Calculations with PBEsol in VASP give the Young's modulus and volume per atom of 8 crystals that contain silver, collected in the table below.

| crystal | structure | Young's modulus (GPa) | volume per atom (Å³) |
|---|---|---|---|
| LiAgGeN2 | P-4m2 | 147.14 | 11.85 |
| Nb3Ag | Fm-3m | 104.71 | 17.33 |
| Li2AgPb | F-43m | 51.31 | 18.21 |
| Ag2Se | antifluorite | 4.13 | 20.78 |
| Mg4Ag3AuSb4 | P-43m | 59.87 | 22.52 |
| GaAgHg2Se3S | Cm | 45.36 | 25.67 |
| NbAg3Te3Se | R3m | 31.87 | 30.25 |
| Rb3AgBr4 | Pm-3m | 20.27 | 35.38 |

Looking at volume per atom alone, Rb3AgBr4 leads with 35.38 Å³, and LiAgGeN2 trails with 11.85 Å³. By and large, the larger the volume per atom, the lower the Young's modulus. The tendency has exceptions, among them GaAgHg2Se3S and Ag2Se. Although the volume per atom of GaAgHg2Se3S is larger, at 25.67 Å³ against 20.78 Å³, its Young's modulus is higher: 45.36 GPa against 4.13 GPa.